Calculated maximum gap near the Fermi level and change in volume per atom for a set of point defects in crystals that contain sulfur

The following table presents the maximum gap near the Fermi level and change in volume per atom of 7 point defects in crystals that contain sulfur, as calculated with r2SCAN+rVV10 using the unnamed code.

```
crystal,crystal structure,defect,max. gap near the Fermi level (eV),change in volume (%)
SrS3,Aea2,12.5% Lu,0.865,-2.7
Sn2Sb2Te4S,P-3m1,"Hg-doped, cell of 36 atoms",0.465,-0.8
ZnS,R3m,"Co-doped, cell of 30 atoms",1.736,-0.3
GeSnSeS,Pm,"In-doped, cell of 32 atoms",0.513,0.3
BeS,zinc blende,"Sb-doped, cell of 54 atoms",2.014,1.9
Cu3AsS4,Pmn2_1,"Br-doped, cell of 32 atoms",1.102,2.3
KCSN,Pbcm,"P-doped, cell of 32 atoms",3.031,4.2
```

Of all the entries, P-doped KCSN shows the largest change in volume per atom (4.2 %), while SrS3 with 12.5% Lu shows the smallest change in volume per atom (-2.7 %). Crystals with a larger maximum gap near the Fermi level generally have a larger change in volume per atom as well, although the relation is not strict. A counterexample is provided by SrS3 with 12.5% Lu and Hg-doped Sn2Sb2Te4S. With a maximum gap near the Fermi level of 0.865 eV, SrS3 with 12.5% Lu exceeds the 0.465 eV of Hg-doped Sn2Sb2Te4S in this respect, yet its change in volume per atom is smaller: -2.7 %, as opposed to -0.8 % for Hg-doped Sn2Sb2Te4S.